For each of 17 point defects in crystals that contain oxygen the table gives change in volume per atom and distance to the site's neighbours from PBE calculations run in VASP 6.6.1.

<table>
<tr><th>crystal</th><th>crystal structure</th><th>defect</th><th>change in volume (%)</th><th>mean distance to neighbours (Å)</th></tr>
<tr><td>Bi2SeO2</td><td>I4/mmm</td><td>Br-doped, cell of 25 atoms</td><td>1.5</td><td>3.6197</td></tr>
<tr><td>SrZrO3</td><td>Pnma</td><td>12.5% Na</td><td>-0.2</td><td>2.8361</td></tr>
<tr><td>BaCaTi2O6</td><td>Pmm2</td><td>Sr-doped, cell of 40 atoms</td><td>-0.8</td><td>2.6222</td></tr>
<tr><td>KLaTi2O6</td><td>Amm2</td><td>8.33% P</td><td>13.7</td><td>2.5156</td></tr>
<tr><td>BaSrTi2O6</td><td>R3m</td><td>8.33% Cl</td><td>5.2</td><td>2.4557</td></tr>
<tr><td>CrAgO2</td><td>R-3m</td><td>Hg-doped, cell of 28 atoms</td><td>1.4</td><td>2.3914</td></tr>
<tr><td>SnO2</td><td>rutile</td><td>6.25% F, +3% biaxial strain in the (001) plane</td><td>1.7</td><td>2.2732</td></tr>
<tr><td>Mg2CoO4</td><td>spinel</td><td>Na-doped, cell of 28 atoms</td><td>1.6</td><td>2.2482</td></tr>
<tr><td>Al4GeO8</td><td>C2/m</td><td>Sn-doped, cell of 26 atoms</td><td>7.0</td><td>2.1778</td></tr>
<tr><td>GeSn3O8</td><td>Immm</td><td>N-doped, cell of 24 atoms</td><td>0.8</td><td>2.0871</td></tr>
<tr><td>InGaZnO4</td><td>R3m</td><td>Sn-doped, cell of 28 atoms</td><td>3.7</td><td>2.0591</td></tr>
<tr><td>MgZnO2</td><td>Cm</td><td>16.7% N</td><td>1.7</td><td>2.0327</td></tr>
<tr><td>WSiGe2O8</td><td>Immm</td><td>12.5% N</td><td>0.9</td><td>1.8899</td></tr>
<tr><td>AlCuO2</td><td>P6_3/mmc</td><td>Si-doped, cell of 32 atoms</td><td>0.1</td><td>1.8357</td></tr>
<tr><td>MgZn3O4</td><td>P3m1</td><td>5.56% Al</td><td>0.0</td><td>1.8122</td></tr>
<tr><td>ZrHf3O8</td><td>Pmm2</td><td>Si-doped, cell of 24 atoms</td><td>-1.5</td><td>1.6932</td></tr>
<tr><td>Nb2O5</td><td>C2/c</td><td>P-doped, cell of 28 atoms</td><td>4.0</td><td>1.6618</td></tr>
</table>

No crystal in the table exceeds KLaTi2O6 with 8.33% P in change in volume per atom (13.7 %), and none falls below Si-doped ZrHf3O8 (-1.5 %). The table shows no clear relation between change in volume per atom and distance to the site's neighbours. Mean change in volume per atom: 6.0 % for the 3 crystals that contain titanium, 1.6 % for the remaining ones.